This memo covers 14 films that contain silicon. For each one the table gives surface energy, work function and density of states near the Fermi level, as calculated with r2SCAN in the unnamed plane-wave code.

```json
[
  {"crystal": "NiSi(100)", "crystal structure": "Pnma", "film": "5.2 Å", "surface energy (J/m²)": 2.32, "work function (eV)": 5.016, "DOS within 0.2 eV of the Fermi level (states/eV per atom)": 0.654},
  {"crystal": "W2MoSi4Ge2(100)", "crystal structure": "Fmm2", "film": "4.6 Å", "surface energy (J/m²)": 2.02, "work function (eV)": 4.710, "DOS within 0.2 eV of the Fermi level (states/eV per atom)": 0.507},
  {"crystal": "TiSiGe(100)", "crystal structure": "C2/c", "film": "8.5 Å", "surface energy (J/m²)": 1.63, "work function (eV)": 4.259, "DOS within 0.2 eV of the Fermi level (states/eV per atom)": 0.413},
  {"crystal": "RuSi(110)", "crystal structure": "CsCl type", "film": "12.3 Å", "surface energy (J/m²)": 1.66, "work function (eV)": 4.981, "DOS within 0.2 eV of the Fermi level (states/eV per atom)": 0.272},
  {"crystal": "CoPtSi2(010)", "crystal structure": "Pmc2_1", "film": "5.9 Å", "surface energy (J/m²)": 2.24, "work function (eV)": 4.713, "DOS within 0.2 eV of the Fermi level (states/eV per atom)": 0.446},
  {"crystal": "Zr3Si(110)", "crystal structure": "P4_2/n", "film": "7.7 Å", "surface energy (J/m²)": 1.83, "work function (eV)": 3.380, "DOS within 0.2 eV of the Fermi level (states/eV per atom)": 0.922},
  {"crystal": "ZrTiSi2(010)", "crystal structure": "Pmc2_1", "film": "5.1 Å", "surface energy (J/m²)": 2.38, "work function (eV)": 3.918, "DOS within 0.2 eV of the Fermi level (states/eV per atom)": 1.069},
  {"crystal": "ThCoSi3(100)", "crystal structure": "I4mm", "film": "8.3 Å", "surface energy (J/m²)": 1.39, "work function (eV)": 3.850, "DOS within 0.2 eV of the Fermi level (states/eV per atom)": 0.348},
  {"crystal": "TiMo2Si6(001)", "crystal structure": "C222", "film": "19.5 Å", "surface energy (J/m²)": 2.17, "work function (eV)": 4.294, "DOS within 0.2 eV of the Fermi level (states/eV per atom)": 0.382},
  {"crystal": "ZrNi2Si2(100)", "crystal structure": "I4/mmm", "film": "9.3 Å", "surface energy (J/m²)": 2.40, "work function (eV)": 4.601, "DOS within 0.2 eV of the Fermi level (states/eV per atom)": 0.665},
  {"crystal": "HfTiSi2Ge2(110)", "crystal structure": "F222", "film": "4.3 Å", "surface energy (J/m²)": 1.28, "work function (eV)": 4.117, "DOS within 0.2 eV of the Fermi level (states/eV per atom)": 0.452},
  {"crystal": "NbSi2(100)", "crystal structure": "I4/mmm", "film": "8.2 Å", "surface energy (J/m²)": 2.36, "work function (eV)": 4.479, "DOS within 0.2 eV of the Fermi level (states/eV per atom)": 0.473},
  {"crystal": "Pt2Si(10-10)", "crystal structure": "P-62m", "film": "16.9 Å", "surface energy (J/m²)": 1.60, "work function (eV)": 5.144, "DOS within 0.2 eV of the Fermi level (states/eV per atom)": 0.216},
  {"crystal": "Si2GeSnC2(100)", "crystal structure": "Imm2", "film": "9.3 Å", "surface energy (J/m²)": 1.64, "work function (eV)": 4.572, "DOS within 0.2 eV of the Fermi level (states/eV per atom)": 0.256}
]
```

Sorting by surface energy mostly sorts by density of states near the Fermi level as well: crystals with a higher surface energy generally show a higher density of states near the Fermi level. The trend breaks for RuSi(110) and HfTiSi2Ge2(110). With 1.66 J/m² against 1.28 J/m², the surface energy of RuSi(110) is higher, while its density of states near the Fermi level of 0.272 states/eV per atom is lower than the 0.452 states/eV per atom of HfTiSi2Ge2(110). NbSi2(100) and Zr3Si(110) do not follow the trend either. The surface energy of NbSi2(100) is higher (2.36 J/m² versus 1.83 J/m²), while its density of states near the Fermi level is lower (0.473 states/eV per atom versus 0.922 states/eV per atom for Zr3Si(110)). For surface energy, the range runs from 1.28 J/m² for HfTiSi2Ge2(110) up to 2.40 J/m² for ZrNi2Si2(100). Look at ZrTiSi2(010) and NbSi2(100): with surface energy at 2.38 J/m² and 2.36 J/m² they are close, yet the density of states near the Fermi level is 1.069 states/eV per atom for one and 0.473 states/eV per atom for the other.